Each row gives one of 9 crystals with the cubic Laves structure, with the elastic constant C12, elastic constant C11, elastic constant C44 and Poisson's ratio calculated with PET-OMat-S in UPET.

| crystal | C12 (GPa) | C11 (GPa) | C44 (GPa) | Poisson's ratio |
|---|---|---|---|---|
| LaAl2 | 24.21 | 139.2 | 41.7 | 0.197 |
| ScAl2 | 37.96 | 186.9 | 70.2 | 0.178 |
| MnCo2 | 136.74 | 196.6 | 73.8 | 0.352 |
| NaNi2 | 54.73 | 144.0 | 53.2 | 0.255 |
| KPb2 | 20.35 | 23.5 | 0.4 | 0.483 |
| Ti2Ta | 101.85 | 148.8 | 8.3 | 0.448 |
| HfZn2 | 70.31 | 190.2 | 68.7 | 0.254 |
| YAl2 | 30.89 | 163.8 | 58.4 | 0.179 |
| SrCo2 | 58.26 | 86.9 | 17.8 | 0.389 |

KPb2 has the highest Poisson's ratio in the table (0.483). The lowest belongs to ScAl2 (0.178). A higher Poisson's ratio mostly goes with a lower elastic constant C44. MnCo2 runs against this: its Poisson's ratio is higher than that of LaAl2 (0.352 against 0.197), yet its elastic constant C44 is higher (73.8 GPa against 41.7 GPa).